Crystals of space group P-3m1, formation energy and effective electron mass

Below are 6 crystals of space group P-3m1 with their formation energy and effective electron mass. I computed every value in VASP at the rSCAN level.

| crystal | formation energy (eV/atom) | electron mass (mₑ) |
|---|---|---|
| Zr2HfO6 | -3.80 | 0.9 |
| Cd2HgF6 | -2.22 | 0.4 |
| ZnCd2F6 | -2.49 | 0.4 |
| YGa2N3 | -0.68 | 0.3 |
| YSc2N3 | -2.11 | 0.2 |
| YIn2N3 | -0.64 | 0.2 |

On the whole, a higher formation energy goes with a smaller effective electron mass in this table. YGa2N3 has a higher formation energy than YSc2N3 (-0.68 eV/atom against -2.11 eV/atom), yet its effective electron mass is larger (0.3 mₑ against 0.2 mₑ).